The table below lists the maximum zone-centre phonon frequency without LO shift, density and mean nearest-neighbour distance of 16 crystals that contain zirconium, as calculated with r2SCAN in the unnamed code.

| crystal | max. phonon at Γ, no LO shift (cm⁻¹) | density (g/cm³) | mean nearest-neighbour distance (Å) |
|---|---|---|---|
| Mg2ZrTiO6 (I4mm) | 851.0 | 3.5 | 1.9154 |
| ZrS2 (P4_2/nmc) | 379.3 | 4.1 | 2.5447 |
| ZrTiO4 (Pc) | 781.4 | 5.1 | 1.9115 |
| MgZrN2 (R-3m) | 641.7 | 5.2 | 2.2388 |
| KLaZrTiO6 (P2/m) | 804.4 | 5.3 | 2.1213 |
| BaSr2Zr3O9 (P-3m1) | 820.0 | 5.6 | 2.2439 |
| BaZrN2 (P4/nmm) | 713.2 | 5.8 | 2.2360 |
| Ba2ZrO4 (I4/mmm) | 532.9 | 6.0 | 2.2565 |
| ZrSn3C4 (P-43m) | 701.3 | 6.3 | 2.1923 |
| ZrMoN2 (P4/mmm) | 490.0 | 8.1 | 2.2224 |
| Zr2TaSbN4 (P-6m2) | 663.9 | 8.5 | 2.2554 |
| ZrWO4 (Pc) | 699.0 | 8.5 | 2.0449 |
| ZrPtP2 (P4/nmm) | 338.7 | 8.9 | 2.6205 |
| ZrIrP2 (P4/nmm) | 376.6 | 9.0 | 2.5556 |
| Zr2HfCN2 (I4/mmm) | 558.2 | 9.1 | 2.2893 |
| ZrTaCN (P3m1) | 709.8 | 10.7 | 2.2352 |

Looking at the maximum zone-centre phonon frequency without LO shift column, Mg2ZrTiO6 stands at the top with 851.0 cm⁻¹, whereas ZrPtP2, at 338.7 cm⁻¹, has the lowest maximum zone-centre phonon frequency without LO shift of the table. For most pairs of crystals in the table, the one whose maximum zone-centre phonon frequency without LO shift is higher has the smaller mean nearest-neighbour distance. Not every pair fits the tendency. The maximum zone-centre phonon frequency without LO shift of BaSr2Zr3O9 (820.0 cm⁻¹) is higher than that of ZrWO4 (699.0 cm⁻¹), but the mean nearest-neighbour distance of BaSr2Zr3O9, 2.2439 Å, is larger than the 2.0449 Å found for ZrWO4. The tendency is broken by Zr2TaSbN4 and ZrMoN2 as well, since Zr2TaSbN4 has the higher maximum zone-centre phonon frequency without LO shift (663.9 cm⁻¹ against 490.0 cm⁻¹) while its mean nearest-neighbour distance, 2.2554 Å, is larger than the 2.2224 Å of ZrMoN2. If the crystals that contain titanium are taken separately, their 3 values of maximum zone-centre phonon frequency without LO shift average 812.3 cm⁻¹, whereas the others average 586.5 cm⁻¹.